For 12 oxygen vacancies, the table gives the maximum shift of a host atom and outward shift of the neighbours. These are calculated values, obtained with PET-OMat-S in UPET.

| crystal | crystal structure | defect | max. shift of a host atom (Å) | mean outward shift of neighbours (Å) |
|---|---|---|---|---|
| MgO | wurtzite | O vacancy, cell of 35 atoms | 0.02 | −0.003 |
| ZnO | rock salt | O vacancy, cell of 31 atoms | 0.06 | −0.057 |
| Zr3HfO8 | Pmm2 | O vacancy (site 3 of 6), cell of 23 atoms | 0.11 | −0.067 |
| GeSnO4 | Pmn2_1 | O vacancy (next to 3 Sn), cell of 23 atoms | 0.12 | −0.041 |
| NaLiNb2O6 | R3 | O vacancy (4-fold site), cell of 39 atoms | 0.20 | 0.089 |
| MgZnO2 | P-4m2 | O vacancy, cell of 31 atoms | 0.26 | −0.103 |
| CdO | wurtzite | O vacancy, cell of 35 atoms | 0.28 | −0.215 |
| Ti3VO8 | C2/m | O vacancy (site 1 of 3), cell of 35 atoms | 0.30 | 0.217 |
| Al4Bi2O9 | Pbam | O vacancy (site 3 of 4), cell of 29 atoms | 0.39 | −0.047 |
| BiFeO3 | R3c | O vacancy, cell of 39 atoms | 0.42 | 0.105 |
| NaHO | P2_1/m | O vacancy, cell of 23 atoms | 0.91 | −0.885 |
| WMoO6 | P4mm | O vacancy (next to 1 Mo and 1 W), cell of 31 atoms | 2.29 | −0.047 |

If you sort the entries by outward shift of the neighbours, the maximum shift of a host atom does not follow any clear pattern. Of all entries, the O vacancy in Ti3VO8 has the largest outward shift of the neighbours (0.217 Å) and the O vacancy in NaHO has the smallest outward shift of the neighbours (−0.885 Å).